For 6 crystals that contain lead, the table gives the density of states near the Fermi level and Fermi velocity. These are calculated values, obtained with r2SCAN in VASP. Before these calculations, all structures had been relaxed with rev-vdW-DF2. The column with the mean atomic mass needs no calculation, since it follows from the formula.

```json
[
  {"crystal": "GePb (R-3m)", "DOS within 0.2 eV of the Fermi level (states/eV per atom)": 0.44, "mean Fermi velocity (×10⁵ m/s)": 10.1, "mean atomic mass (u)": 139.91},
  {"crystal": "ZrPbAsN (P3m1)", "DOS within 0.2 eV of the Fermi level (states/eV per atom)": 0.39, "mean Fermi velocity (×10⁵ m/s)": 7.3, "mean atomic mass (u)": 96.84},
  {"crystal": "GePbAsP (R3m)", "DOS within 0.2 eV of the Fermi level (states/eV per atom)": 0.33, "mean Fermi velocity (×10⁵ m/s)": 9.2, "mean atomic mass (u)": 96.43},
  {"crystal": "GePbSbAs (R3m)", "DOS within 0.2 eV of the Fermi level (states/eV per atom)": 0.33, "mean Fermi velocity (×10⁵ m/s)": 10.4, "mean atomic mass (u)": 119.13},
  {"crystal": "SiPbAsP (R3m)", "DOS within 0.2 eV of the Fermi level (states/eV per atom)": 0.29, "mean Fermi velocity (×10⁵ m/s)": 10.2, "mean atomic mass (u)": 85.30},
  {"crystal": "GeSnPbC (R3m)", "DOS within 0.2 eV of the Fermi level (states/eV per atom)": 0.19, "mean Fermi velocity (×10⁵ m/s)": 4.8, "mean atomic mass (u)": 102.64}
]
```

The Fermi velocity is highest for GePbSbAs, with 10.4 ×10⁵ m/s, and lowest for GeSnPbC, with 4.8 ×10⁵ m/s. Knowing the density of states near the Fermi level of a crystal here tells you little about its Fermi velocity.